# Calculated distance to the site's neighbours, maximum gap near the Fermi level and change in volume per atom of point defects in crystals that contain selenium

The calculations used r2SCAN as implemented in VASP. They were carried out for 11 point defects in crystals that contain selenium. The table gives the resulting distance to the site's neighbours, maximum gap near the Fermi level and change in volume per atom.

```
crystal      crystal structure                      defect  mean distance to neighbours (Å)  max. gap near the Fermi level (eV)  change in volume (%)
ZrHf3Se8                 P-4m2                    12.5% Cl                             2.73                                 0.3                 -2.66
Cd4Te3Se                  Pmm2  Cl-doped, cell of 32 atoms                             2.86                                 0.9                  1.49
LuTlSe2                   R-3m                     12.5% P                             2.77                                 1.1                 -2.32
Mg2Cd2Te3Se                 Cm                      25% In                             2.92                                 1.0                  2.02
Cd3Te2Se                 I-4m2                      20% Cl                             2.85                                 1.0                  1.12
Pb5Se4S                   R-3m  Sb-doped, cell of 30 atoms                             2.94                                 0.5                 -0.67
Al2CdSe4                spinel                    12.5% As                             2.55                                 1.2                  0.33
NbAg3Se4                 P-43m  Sb-doped, cell of 32 atoms                             2.72                                 1.3                  0.29
GaCuSe2                  I-42d                      10% Si                             2.44                                 0.4                  0.44
Cd5Se2S3                 I-4m2                      10% Ag                             2.57                                 1.1                 -1.00
MnSbSe2I                  C2/m                      25% Sn                             2.96                                 1.1                 -0.82
```

The maximum gaps near the Fermi level and the distances to the site's neighbours of these crystals appear unrelated. No crystal in the table exceeds the distance to the site's neighbours of MnSbSe2I with 25% Sn, which is 2.96 Å. None falls below that of GaCuSe2 with 10% Si, which is 2.44 Å.